**Crystals of space group Pm: formation energy and mean nearest-neighbour distance from calculation**

We calculated the formation energy and mean nearest-neighbour distance of 17 crystals of space group Pm using HSE06 as implemented in VASP. The table below collects the values. Unlike the other columns, the mean atomic mass required no calculation beyond the formula.

| crystal | mean atomic mass (u) | formation energy (eV/atom) | mean nearest-neighbour distance (Å) |
|---|---|---|---|
| SiC3N4 | 15.02 | 0.233 | 1.4840 |
| SiSn5N8 | 52.41 | 0.102 | 1.9402 |
| Sb3As5Te6 | 107.53 | 0.006 | 2.7287 |
| BiSb2As5Te6 | 113.77 | 0.005 | 2.7445 |
| Bi2SbAs5Te6 | 119.99 | −0.011 | 2.7483 |
| Bi3As5Te6 | 126.22 | −0.017 | 2.7585 |
| Ge4Te3Se | 94.04 | −0.077 | 2.7087 |
| AlGa4In3As8 | 78.11 | −0.421 | 2.4908 |
| Cd2Ag4GeSnS8 | 69.01 | −0.439 | 2.4008 |
| Si3CN4 | 19.04 | −0.450 | 1.6291 |
| ScAlGa4In2As8 | 73.74 | −0.496 | 2.4892 |
| Pb8Te3SeS4 | 140.48 | −0.505 | 3.0292 |
| Pb8TeSe3S4 | 134.40 | −0.551 | 3.0077 |
| Sc3AlGa4As8 | 65.01 | −0.654 | 2.4926 |
| MgZnCd2Te4 | 103.11 | −0.694 | 2.7414 |
| Cs4Pb4I9Br3 | 137.11 | −1.272 | 3.2938 |
| Mg3ZnSe2S2 | 45.04 | −1.323 | 2.4309 |

No crystal in the table exceeded the mean nearest-neighbour distance of Cs4Pb4I9Br3, which came to 3.2938 Å, and none fell below the 1.4840 Å of SiC3N4. Broadly, the crystals with the higher mean atomic masses were also those with the larger mean nearest-neighbour distances. A counterexample came from ScAlGa4In2As8 and Sc3AlGa4As8: with 73.74 u the mean atomic mass of ScAlGa4In2As8 was higher than the 65.01 u of Sc3AlGa4As8, but its mean nearest-neighbour distance of 2.4892 Å was smaller than 2.4926 Å.